### Density and lattice parameter a computed for a set of crystals with the spinel structure

This table gives computed density and lattice parameter a for 12 crystals with the spinel structure. The calculations used MACE-MPA-0 as implemented in MACE. Unlike the other columns, the mean atomic mass comes from the formula.

```
crystal,density (g/cm³),mean atomic mass (u),a (Å)
Ge2SiN4,5.7,32.8,8.129
MgNi2O4,4.7,29.4,8.342
AlFe2O4,4.5,29.0,8.441
MgFe2O4,4.2,28.6,8.603
Zr2SiN4,5.3,38.1,8.732
LiNi2S4,3.7,36.1,9.679
LiMn2S4,3.3,35.0,9.935
Al2CdS4,3.5,42.1,10.357
MgIn2S4,4.0,54.6,10.864
Cr2CdSe4,5.5,76.0,10.906
Zr2AuSe4,6.5,99.3,11.254
In2CdSe4,5.7,94.0,11.561
```

In2CdSe4 has the largest lattice parameter a in the table, at 11.561 Å. Ge2SiN4 has the smallest, at 8.129 Å. In most cases, the crystals with a larger lattice parameter a also have a higher mean atomic mass.

Compare MgFe2O4 with Ge2SiN4. The lattice parameter a is larger for MgFe2O4 (8.603 Å against 8.129 Å). The mean atomic mass is lower for MgFe2O4 (28.6 u against 32.8 u). We separate the 3 crystals that contain selenium from the rest. Their mean lattice parameter a is 11.240 Å, against 9.231 Å for the others.